The values below are calculated, not measured. They give the change in volume per atom, distance to the site's neighbours and substitution energy of 8 point defects in crystals that contain selenium, from PET-OMat-S runs in UPET.

```
crystal,crystal structure,defect,change in volume (%),mean distance to neighbours (Å),substitution energy (eV)
SnPb3Se4,Pmn2_1,"Sb-doped, cell of 32 atoms",0.123,3.03,1.0
ZnCu2GeSe4,I-4,"Al-doped, cell of 32 atoms",0.669,2.45,-0.1
AgSnSe2,R-3m,"In-doped, cell of 28 atoms",-0.397,2.85,-0.2
Mg2SeS,F-43m,"N-doped, cell of 32 atoms",-2.710,2.05,2.8
Cu2ZnSnSe4,I-42m,"Pd-doped, cell of 32 atoms",-1.818,2.48,1.3
ZnCdSe2,P3m1,"Ga-doped, cell of 32 atoms",0.993,2.57,0.7
Ag4SeS,Amm2,"Bi-doped, cell of 24 atoms",-0.645,2.95,1.3
PbSe,rock salt,"Cr-doped, cell of 54 atoms",-1.526,2.73,1.2
```

As a rule, the change in volume per atom is smaller where the substitution energy is higher. The rule does not always hold. Compare Ga-doped ZnCdSe2 and In-doped AgSnSe2: substitution energy 0.7 eV and −0.2 eV, change in volume per atom 0.993 % and −0.397 %. Here the crystal with the higher substitution energy has the larger change in volume per atom, against the trend. The substitution energy is highest for N-doped Mg2SeS (2.8 eV) and lowest for In-doped AgSnSe2 (−0.2 eV). The defect energies refer to neutral defects. Atoms that are added or removed come from or go to the pure elements.